**Calculated electron affinity and minimum direct gap of sheets that contain iodine**

The table below lists the electron affinity and minimum direct gap of 10 sheets that contain iodine, calculated at the r2SCAN+D3(BJ) level with VASP 6.6.1.

| crystal | form | electron affinity (eV) | minimum direct gap (eV) |
|---|---|---|---|
| BiSbI6 | 2 layers | 3.9 | 2.440 |
| NbI2O | single layer | 4.3 | 1.219 |
| LaI3 | single layer | 3.6 | 3.592 |
| SnPbI6 | 2 layers | 5.3 | 1.140 |
| Mg4I5Br3 | single layer | 2.4 | 4.370 |
| HgI2 | 3 layers | 4.6 | 1.727 |
| ZrIN | single layer | 4.4 | 1.768 |
| PbI2 | parallel, I over I | 3.7 | 3.057 |
| MgI2 | single layer | 2.5 | 4.728 |
| CuI | single layer | 2.3 | 2.636 |

The largest electron affinity in the table is found for SnPbI6, at 5.3 eV, and the smallest for CuI, at 2.3 eV. The minimum direct gap tends to decrease as the electron affinity increases, so that crystals whose electron affinity is larger mostly show a smaller minimum direct gap. This trend does not hold for every pair, however. Of LaI3 and CuI, LaI3 has the larger electron affinity (3.6 eV against 2.3 eV), yet its minimum direct gap (3.592 eV) is larger than that of CuI (2.636 eV).